We ran PBEsol in SIESTA on 12 crystals of space group P-62m. What came out is the volume per atom and density you see in the table. The mean atomic mass isn't a calculated result. It follows straight from the formula.

| crystal | volume per atom (Å³) | density (g/cm³) | mean atomic mass (u) |
|---|---|---|---|
| Ni6Si2C | 9.939 | 7.803 | 46.7 |
| RuN | 10.584 | 9.027 | 57.5 |
| Ta2WN3 | 11.087 | 14.672 | 98.0 |
| Ti3Pd3Si2Ge | 14.888 | 7.332 | 65.7 |
| HfGaNi | 14.988 | 11.334 | 102.3 |
| ZrGaNi | 15.296 | 7.948 | 73.2 |
| CaMgCuS3 | 20.461 | 3.031 | 37.4 |
| LiMg2 | 21.209 | 1.450 | 18.5 |
| CoSb6Te2 | 26.396 | 7.302 | 116.1 |
| Al3CuTe2S3 | 27.838 | 3.287 | 55.1 |
| Sc3CuTe2S3 | 31.904 | 3.179 | 61.1 |
| Lu3CuTe2S3 | 34.878 | 4.972 | 104.4 |

The density runs from 1.450 g/cm³ for LiMg2 up to 14.672 g/cm³ for Ta2WN3. Now compare the volume per atom with the density. A larger volume per atom mostly comes with a lower density.

But look at Lu3CuTe2S3 and LiMg2. Lu3CuTe2S3 has the larger volume per atom, 34.878 Å³ against 21.209 Å³. Yet its density is higher: 4.972 g/cm³ against 1.450 g/cm³. Here is the reason Lu3CuTe2S3 beats LiMg2 in density. The atoms of Lu3CuTe2S3 are heavier on average, 104.4 u versus 18.5 u. Its volume per atom is larger, yes. But the mass term wins. Now group them. Crystals that contain copper: 4 of them, mean density 3.617 g/cm³. All the others: mean density 8.358 g/cm³.